The values below were calculated, not measured. They cover band gaps for 14 crystals that contain scandium and were obtained with HSEsol in the unnamed plane-wave code. Before these calculations, the structures had been relaxed with r2SCAN. The mean atomic mass was not calculated but followed from the formula.

| crystal | mean atomic mass (u) | band gap (eV) |
|---|---|---|
| Sc6In2O (Fm-3m) | 57.26 | 0.00 |
| Y5Sc3In4N12 (I-4m2) | 50.28 | 1.44 |
| Sc6Ga2O (Fm-3m) | 47.24 | 0.00 |
| LuScGa6N8 (C2/m) | 46.89 | 0.97 |
| La2Y2Sc2O9 (P3m1) | 45.97 | 4.41 |
| YScTaNbO8 (P2) | 44.64 | 5.31 |
| ScInCu2O4 (P-3m1) | 43.86 | 2.06 |
| YSc2InN4 (I-4m2) | 43.71 | 1.73 |
| Sc6Al2O (Fm-3m) | 37.74 | 0.00 |
| YScNb2O8 (P2) | 37.31 | 5.12 |
| Sc4AlInN6 (C2/m) | 33.81 | 2.00 |
| MgSc2N (P6_3/mmc) | 32.06 | 0.00 |
| ScAlN2 (Cm) | 24.99 | 1.86 |
| ScAlN2 (R-3m) | 24.99 | 1.83 |

In this set, band gap and mean atomic mass appeared unrelated. Averaged over the 5 crystals that contain yttrium, the band gap was 3.60 eV. For the rest it was 0.97 eV. Whether every crystal listed here can actually be made was not established by these calculations. Some are known only as calculated structures.